Outward shift of the neighbours and maximum shift of a host atom computed for point defects in crystals that contain aluminium

The following table gives calculated outward shift of the neighbours and maximum shift of a host atom for 14 point defects in crystals that contain aluminium. The calculations used EAM and were carried out with LAMMPS.

| crystal | crystal structure | defect | mean outward shift of neighbours (Å) | max. shift of a host atom (Å) |
|---|---|---|---|---|
| AlCo | CsCl type | Co-on-Al antisite, cell of 32 atoms | 0.042 | 0.05 |
| Al2Co | CdI2 type | Co-on-Al antisite, cell of 27 atoms | 0.040 | 0.09 |
| Al5CuWMo | Cmmm | Mo-on-W antisite, +1.5% biaxial strain in the (110) plane, cell of 32 atoms | 0.004 | 0.02 |
| ZrAl2 | P6_3/mmc | Al-on-Zr antisite, cell of 36 atoms | -0.004 | 0.04 |
| Al2Cu | I4/mcm | Al vacancy, cell of 23 atoms | -0.016 | 0.08 |
| Al5Cu | P-3m1 | Cu-on-Al antisite (site 3 of 3), cell of 24 atoms | -0.029 | 0.07 |
| Al | hcp | Al vacancy, −2.4% biaxial strain in the (0001) plane, cell of 35 atoms | -0.038 | 0.05 |
| AlNi | R-3m | Ni-on-Al antisite, +1.6% biaxial strain in the (0001) plane, cell of 32 atoms | -0.040 | 0.09 |
| MgAl3 | Cmmm | Al vacancy (next to 8 Al and 4 Mg), cell of 31 atoms | -0.041 | 0.09 |
| MgAl2 | P-3m1 | Mg vacancy, cell of 26 atoms | -0.044 | 0.11 |
| Al3Ag | Cmmm | Al vacancy (next to 2 Ag and 10 Al), cell of 31 atoms | -0.064 | 0.08 |
| Al7Cu | Cmmm | Al vacancy (next to 11 Al and 1 Cu), cell of 31 atoms | -0.070 | 0.12 |
| AlCuPt2 | Pmmm | Al vacancy, +1% biaxial strain in the (100) plane, cell of 31 atoms | -0.087 | 0.18 |
| Al2Pt | antifluorite | Pt vacancy, cell of 47 atoms | -0.270 | 0.27 |

A larger outward shift of the neighbours goes, for most of the crystals, with a smaller maximum shift of a host atom. One case that departs from this is the Co-on-Al antisite in Al2Co, whose outward shift of the neighbours of 0.040 Å exceeds the -0.038 Å of the Al vacancy in Al, while its maximum shift of a host atom of 0.09 Å is larger than the 0.05 Å of the Al vacancy in Al. Of the crystals listed, the Co-on-Al antisite in AlCo has the largest outward shift of the neighbours (0.042 Å) and the Pt vacancy in Al2Pt the smallest (-0.270 Å).